For 12 crystals that contain potassium, the table gives Debye temperature and longitudinal speed of sound as calculated with PBEsol in VASP.

| crystal | structure | elastic Debye temperature (K) | longitudinal speed of sound (km/s) |
|---|---|---|---|
| KNa | CsCl type | 135.8 | 2.92 |
| K4HgAs2 | R-3m | 156.9 | 2.89 |
| K2AuP | Cmcm | 174.0 | 2.95 |
| K2IF | P4/mmm | 177.0 | 3.10 |
| KNa2Bi | Heusler | 183.3 | 2.91 |
| K7NaSe4 | P-43m | 185.4 | 3.47 |
| Rb3KH4 | Pm-3m | 220.2 | 3.22 |
| K2PdF4 | P4/mmm | 246.7 | 3.47 |
| K4Li4Se3S | I4mm | 289.0 | 4.27 |
| KIrS2 | P-3m1 | 317.9 | 4.66 |
| KNaH2 | P4/mmm | 384.2 | 5.01 |
| CsKBi2O6 | Fm-3m | 405.9 | 5.10 |

The Debye temperature ranges from 135.8 K for KNa to 405.9 K for CsKBi2O6. Longitudinal speed of sound and Debye temperature tend to rise together, with a higher longitudinal speed of sound mostly paired with a higher Debye temperature. Against this tendency, K2AuP has a higher longitudinal speed of sound than KNa2Bi (2.95 km/s against 2.91 km/s) and yet a lower Debye temperature (174.0 K against 183.3 K).